Results for crystals that contain cobalt: mean nearest-neighbour distance, formation energy and density

The 7 crystals that contain cobalt in the table below were calculated with PET-OMat-S in UPET, and for each we give the mean nearest-neighbour distance, formation energy and density.

```
crystal           mean nearest-neighbour distance (Å)  formation energy (eV/atom)  density (g/cm³)
ThCo2 (I4/mmm)                                   2.63                        0.17           10.723
CoNi2Pd3 (Amm2)                                  2.58                        0.08           10.302
Co3Ni (P6_3/mmc)                                 2.46                       -0.02            9.072
AlCo8Mo3 (R3m)                                   2.45                       -0.02            9.124
NbCo2Ru (Pmm2)                                   2.62                       -0.13            9.903
TiAl5Co (P4/mmm)                                 2.53                       -0.44            3.728
Co2P (P-62m)                                     2.20                       -0.52            7.677
```

As a rule, though not a strict one, the formation energy increases along with the density. One exception is given by NbCo2Ru and Co3Ni: the density is higher for NbCo2Ru (9.903 g/cm³) than for Co3Ni (9.072 g/cm³), while the formation energy is lower for NbCo2Ru (-0.13 eV/atom) than for Co3Ni (-0.02 eV/atom). The formation energy is highest for ThCo2 (0.17 eV/atom) and lowest for Co2P (-0.52 eV/atom).